Each row holds one of 15 point defects in crystals that contain arsenic, together with its change in volume per atom, distance to the site's neighbours and maximum gap near the Fermi level. The values come from r2SCAN calculations run in VASP.

| crystal | crystal structure | defect | change in volume (%) | mean distance to neighbours (Å) | max. gap near the Fermi level (eV) |
|---|---|---|---|---|---|
| Al2GaSb2As | Imm2 | Sn-doped, cell of 30 atoms | 2.29 | 2.7806 | 0.77 |
| MgSnAsP | I2_12_12_1 | Te-doped, cell of 32 atoms | 1.98 | 2.8342 | 1.17 |
| Ga3Sb2As | I-4m2 | Sn-doped, cell of 30 atoms | 1.44 | 2.6370 | 0.21 |
| In6SbAs2P3 | P31m | Sn-doped, cell of 36 atoms | 0.90 | 2.6663 | 0.23 |
| Al6SbAs4P | C222 | 6.25% Te | 0.82 | 2.6955 | 1.45 |
| Al4In2As3P3 | Cm | 16.7% Si | 0.75 | 2.5219 | 1.33 |
| Al2In3As2P3 | Cm | 11.1% Si | 0.49 | 2.5430 | 1.39 |
| Ga2InAs3 | Pmm2 | Al-doped, cell of 24 atoms | 0.12 | 2.4677 | 0.55 |
| AlInSbAs | R3m | Ga-doped, cell of 28 atoms | -0.11 | 2.6032 | 0.38 |
| In4As3P | Cm | 16.7% Si | -0.39 | 2.5801 | 0.27 |
| Ga2AsP | Cm | 25% Si | -0.53 | 2.3851 | 1.00 |
| Al3GaAs2P2 | Pm | Si-doped, cell of 32 atoms | -0.58 | 2.3423 | 1.40 |
| Ga6SbAs5 | R3 | 20% Si | -0.80 | 2.3936 | 0.32 |
| SrCd2As2 | P-3m1 | Cu-doped, cell of 30 atoms | -1.37 | 2.6986 | 0.60 |
| GaAlAs2 | P3m1 | Be-doped, cell of 36 atoms | -1.50 | 2.2953 | 1.27 |

Across the table, a larger change in volume per atom is mostly found in crystals whose distance to the site's neighbours is larger. Against this tendency, Cu-doped SrCd2As2 has a larger distance to the site's neighbours than Al4In2As3P3 with 16.7% Si (2.6986 Å against 2.5219 Å) but a smaller change in volume per atom (-1.37 % against 0.75 %).